**Computed change in volume per atom and substitution energy for manganese-doped crystals that contain platinum**

For 10 manganese-doped crystals that contain platinum, the change in volume per atom and substitution energy were calculated with PBEsol. The calculations were performed with the unnamed code, and the results are collected in the table.

| crystal | crystal structure | defect | change in volume (%) | substitution energy (eV) |
|---|---|---|---|---|
| Mg2Pt | I4/mcm | Mn-doped, cell of 24 atoms | -1.10 | 1.3 |
| Al2Pt | antifluorite | Mn-doped, cell of 24 atoms | -0.84 | 3.4 |
| PdPtTe4 | P2/m | Mn-doped, cell of 24 atoms | -0.08 | 0.9 |
| In2Pt | antifluorite | Mn-doped, cell of 24 atoms | 0.01 | 2.4 |
| AlPt | P2_13 | Mn-doped, cell of 32 atoms | 0.06 | 2.1 |
| FeCoPt2 | P4/mmm | Mn-doped, cell of 32 atoms | 0.15 | -0.1 |
| FePt3 | P4/mmm | Mn-doped, cell of 32 atoms | 0.19 | -0.5 |
| Ni3Pt | Cu3Au type | Mn-doped, cell of 32 atoms | 0.45 | -0.4 |
| FeCo3Ni3Pt | P-4m2 | Mn-doped, cell of 32 atoms | 0.45 | -0.1 |
| Co3Ni3Pt2 | Pmmm | Mn-doped, cell of 32 atoms | 0.56 | -0.3 |

In general, a higher substitution energy is accompanied by a smaller change in volume per atom. This trend is not followed by Mn-doped In2Pt and Mn-doped Mg2Pt. For Mn-doped In2Pt, the substitution energy is 2.4 eV and the change in volume per atom is 0.01 %, while for Mn-doped Mg2Pt they are 1.3 eV and -1.10 %. Thus the substitution energy of Mn-doped In2Pt is higher, but its change in volume per atom is larger. The substitution energy ranges from -0.5 eV for Mn-doped FePt3 to 3.4 eV for Mn-doped Al2Pt. The defects considered carry no charge, and the pure elements were taken as the reservoirs for exchanged atoms.